Minimum optical phonon frequency, elastic constant C13, density and lattice parameter a of crystals of space group I-42m that contain selenium

To get a feel for how such data can be read, we start from a table of 10 crystals of space group I-42m that contain selenium. Their minimum optical phonon frequency, elastic constant C13, density and lattice parameter a were calculated with PET-OMAD-S in UPET.

| crystal | min. optical phonon at Γ (cm⁻¹) | C13 (GPa) | density (g/cm³) | a (Å) |
|---|---|---|---|---|
| Cu2HgSiSe4 | 33.7 | 58 | 6.3 | 5.691 |
| Zn2AlAgSe4 | 48.0 | 52 | 5.2 | 5.755 |
| CdAg2SiSe4 | 33.8 | 50 | 5.6 | 5.809 |
| Zn2InAgSe4 | 48.5 | 49 | 5.6 | 5.820 |
| AlCd2AgSe4 | 38.1 | 47 | 5.4 | 5.998 |
| GaCd2AgSe4 | 38.1 | 46 | 5.7 | 6.005 |
| InCd2AgSe4 | 37.5 | 45 | 5.7 | 6.083 |
| Mg2AlAgSe4 | 45.6 | 44 | 4.1 | 5.933 |
| TlCd2AgSe4 | 39.3 | 43 | 6.3 | 6.110 |
| ZnTl2GeSe4 | 21.4 | 18 | 7.1 | 7.932 |

There is a clear inverse trend between the lattice parameter a and the elastic constant C13. On the whole, the crystals with a larger lattice parameter a show a lower elastic constant C13. We should not expect the rule to hold for every pair. For GaCd2AgSe4 and Mg2AlAgSe4, the lattice parameter a values are 6.005 Å and 5.933 Å, so GaCd2AgSe4 has the larger one, but the elastic constant C13 values are 46 GPa and 44 GPa, and the elastic constant C13 of GaCd2AgSe4 is higher. Of all the crystals listed, Cu2HgSiSe4 has the highest elastic constant C13 (58 GPa) and ZnTl2GeSe4 the lowest (18 GPa). The series AlCd2AgSe4 47 GPa, GaCd2AgSe4 46 GPa, InCd2AgSe4 45 GPa, TlCd2AgSe4 43 GPa replaces one element by the next one down its group, and the elastic constant C13 decreases with each replacement.